This table covers 8 crystals that contain caesium and gives density, formation energy, volume per atom and band gap for each. The values come from PBEsol calculations run in GPAW 26.7.0.

```
crystal                     density (g/cm³)  formation energy (eV/atom)  volume per atom (Å³)  band gap (eV)
CsScCl3 (cubic perovskite)              3.6                      −2.032                 25.87            0.0
CsLuSe2 (R-3m)                          6.4                      −1.683                 30.09            1.6
CsRbInAuCl6 (F-43m)                     4.4                      −1.312                 27.79            0.0
Cs2PbO3 (Cmcm)                          6.5                      −1.277                 22.05            1.6
Cs2AgBiBr6 (P4/mmm)                     5.0                      −1.214                 35.39            0.0
Cs2AgSbI6 (P4/mmm)                      5.0                      −0.981                 41.92            0.0
CsK3Ag4O4 (Imm2)                        4.5                      −0.776                 22.93            1.5
Cs4Sn3S3 (Fmm2)                         4.2                      −0.636                 39.28            0.0
```

The density ranges from 3.6 g/cm³ for CsScCl3 to 6.5 g/cm³ for Cs2PbO3. Crystals with a higher density tend to have a larger band gap. One exception is Cs2AgBiBr6. Its density is higher than that of CsK3Ag4O4, 5.0 g/cm³ against 4.5 g/cm³. Yet its band gap is smaller, 0.0 eV against 1.5 eV.